Computed density and mean nearest-neighbour distance for crystals of four elements

We calculate the density and mean nearest-neighbour distance of 13 crystals of four elements with PET-OMat-S, using UPET, and collect the results in the table below. Unlike the other columns, the mean atomic mass comes directly from the formula rather than from the calculations.

| crystal | structure | density (g/cm³) | mean atomic mass (u) | mean nearest-neighbour distance (Å) |
|---|---|---|---|---|
| ZnNiAuPd | P4/nmm | 12.313 | 107 | 2.635 |
| Nb2PtIrMo4 | Pm | 12.257 | 120 | 2.587 |
| YScPt2Bi2 | P-4m2 | 10.664 | 157 | 2.863 |
| Co3PtRu2Si3 | Amm2 | 9.224 | 73 | 2.373 |
| Cd3PtTeSe3 | P4/mmm | 8.002 | 112 | 2.825 |
| Co3Ge2SeS | R3m | 7.098 | 62 | 2.287 |
| CoIrRu2Si8 | R3m | 6.359 | 56 | 2.398 |
| ReSnTe2S2 | Imm2 | 6.039 | 104 | 2.545 |
| La2MnFeSi2 | P-4m2 | 5.962 | 74 | 2.584 |
| SrAgSF | P4/nmm | 5.301 | 62 | 2.604 |
| Sr2ZrTiO6 | Pmm2 | 4.994 | 41 | 2.093 |
| MgTiGeO5 | Amm2 | 4.088 | 28 | 1.899 |
| Al2Ga2AsP3 | Cm | 3.485 | 45 | 2.394 |

YScPt2Bi2 has the largest mean nearest-neighbour distance in the table (2.863 Å), and MgTiGeO5 has the smallest mean nearest-neighbour distance (1.899 Å). The data show a broad trend in which the mean atomic mass is higher where the mean nearest-neighbour distance is larger. SrAgSF departs from this trend: its mean nearest-neighbour distance is larger than that of ReSnTe2S2 (2.604 Å against 2.545 Å), yet its mean atomic mass is lower (62 u against 104 u).